## Substitution energy and distance to the site's neighbours of aluminium-doped crystals

The following table gives calculated values of substitution energy and distance to the site's neighbours for 10 aluminium-doped crystals. All calculations used PBEsol and were run in the unnamed plane-wave code.

| crystal | crystal structure | defect | substitution energy (eV) | mean distance to neighbours (Å) |
|---|---|---|---|---|
| Ac4LiHgGe2 | R-3m | Al-doped, cell of 32 atoms | 0.6 | 3.27 |
| ScAgGe | P-62m | Al-doped, cell of 54 atoms | 0.3 | 2.70 |
| MoSiGe | I4mm | Al-doped, cell of 27 atoms | 0.2 | 2.68 |
| Nb2GaC | P6_3/mmc | Al-doped, cell of 32 atoms | 0.1 | 2.97 |
| Lu2Zn17 | R-3m | Al-doped, cell of 38 atoms | 0.1 | 2.59 |
| ZnHg2Te3 | C2 | Al-doped, cell of 24 atoms | 0.1 | 2.66 |
| La2AuPt3Si4 | C2 | Al-doped, cell of 30 atoms | -0.1 | 2.50 |
| HfPbO3 | Pbam | Al-doped, cell of 40 atoms | -0.8 | 1.83 |
| CdSnO3 | R-3 | Al-doped, cell of 40 atoms | -2.7 | 2.05 |
| GaInO3 | P6_3/mmc | Al-doped, cell of 40 atoms | -2.9 | 1.99 |

Of all entries, Al-doped Ac4LiHgGe2 has the largest distance to the site's neighbours (3.27 Å) and Al-doped HfPbO3 the smallest (1.83 Å). A higher substitution energy mostly goes with a larger distance to the site's neighbours in this table. An exception: Al-doped MoSiGe has a higher substitution energy than Al-doped Nb2GaC (0.2 eV and 0.1 eV), but the distance to the site's neighbours of Al-doped MoSiGe, 2.68 Å, is smaller than that of Al-doped Nb2GaC, 2.97 Å. Split the table into the 3 crystals that contain oxygen and the rest. The mean distance to the site's neighbours is 1.96 Å for the first group and 2.77 Å for the second. All defects are taken as neutral. Their energies are given for exchange of atoms with the pure elements.